The table below lists the Drude plasma energy and elastic constant C13 of 14 crystals that contain aluminium, all calculated with PBEsol in the unnamed code.

```
crystal   structure  Drude plasma energy (eV)  C13 (GPa)
TiNbAlW        P4mm                      2.89        124
Y3Mg2Al       P-3m1                      3.02         16
TiAlNiRh       P4mm                      4.30        175
AlCoCu2        P4mm                      4.38        156
Al3W2        I4/mmm                      4.54        119
Al2PtMo      P4/mmm                      4.69        181
NbAlCuRh       P4mm                      5.04        148
Al3NiCu        P3m1                      5.66         60
NbAlRh2      P4/mmm                      6.31        172
Al2PtIr      P4/mmm                      6.39        182
AlRu3Mo2     P4/mmm                      6.61        239
AlNiAg         I4mm                      6.64        122
AlRu      NiAs type                      7.27        158
Al4Pt        I4/mmm                      7.40         67
```

No crystal here exceeds AlRu3Mo2 in elastic constant C13, which reaches 239 GPa, and none falls below Y3Mg2Al, at 16 GPa. Knowing the elastic constant C13 of a crystal here tells us little about its Drude plasma energy.